## Point defects in crystals that contain magnesium compared by change in volume per atom and distance to the site's neighbours

This table summarises the change in volume per atom and distance to the site's neighbours of 12 point defects in crystals that contain magnesium. The values are not measured but were calculated with SevenNet-0+D3(BJ) in SevenNet.

| crystal | crystal structure | defect | change in volume (%) | mean distance to neighbours (Å) |
|---|---|---|---|---|
| Mg2Zn4Te3S3 | P3m1 | Sb-doped, cell of 36 atoms | 2.1 | 2.679 |
| MgZnSiO4 | I2_12_12_1 | Al-doped, cell of 28 atoms | -0.3 | 1.801 |
| MgO | rock salt | Sn-doped, cell of 32 atoms | 6.4 | 2.312 |
| K2BaMgP2O8 | P-3m1 | Sn-doped, cell of 42 atoms | 4.7 | 1.940 |
| Mg2Hg2Te3Se | Pmm2 | 16.7% Sb | -0.2 | 2.743 |
| Mg2OsH6 | Fm-3m | Sc-doped, cell of 36 atoms | 0.2 | 2.341 |
| MgZnO2 | P3m1 | Sb-doped, cell of 36 atoms | 3.5 | 2.233 |
| CaMg2As2 | P-3m1 | Sn-doped, cell of 30 atoms | 1.7 | 2.931 |
| MgZn2Cd2O5 | R3m | Cu-doped, cell of 30 atoms | -2.6 | 1.991 |
| Mg5ZnO6 | Cmmm | Au-doped, cell of 48 atoms | 2.4 | 2.310 |
| MgO2 | Pa-3 | 12.5% Cl | 9.0 | 1.941 |
| MgCd2HgTe4 | Cm | 25% Cu | -4.3 | 2.574 |

The table offers no clear connection between the distance to the site's neighbours of a crystal and its change in volume per atom.